Here are 10 yttrium-doped crystals with their change in volume per atom and gap between filled and empty levels. None of these numbers were measured. They come from r2SCAN+D3(BJ) calculations run in the unnamed code.

| crystal | crystal structure | defect | change in volume (%) | gap between filled and empty levels (eV) |
|---|---|---|---|---|
| ScNbO4 | P2/c | Y-doped, cell of 24 atoms | 2.08 | 4.021 |
| SrO2 | Cmcm | Y-doped, cell of 36 atoms | -1.35 | 1.572 |
| InSe | P-6m2 | Y-doped, cell of 32 atoms | 1.62 | 0.867 |
| Sc7InN8 | C2/m | Y-doped, cell of 48 atoms | 1.25 | 0.725 |
| Sb2Te3 | R-3m | Y-doped, cell of 35 atoms | 0.89 | 0.623 |
| InSb | zinc blende | Y-doped, cell of 32 atoms | 1.33 | 0.388 |
| BaSrHfTiO6 | F-43m | Y-doped, cell of 40 atoms | -1.30 | 0.000 |
| SnS2 | CdI2 type | Y-doped, cell of 27 atoms | -0.69 | 0.000 |
| ThBaBr6 | Pmma | Y-doped, cell of 32 atoms | -0.49 | 0.000 |
| MgZn2O3 | Pmm2 | Y-doped, cell of 48 atoms | 2.45 | 0.000 |

Does the gap between filled and empty levels follow the change in volume per atom here? Not in any clear way. At the top for change in volume per atom stands Y-doped MgZn2O3, with 2.45 %. At the bottom stands Y-doped SrO2, with -1.35 %.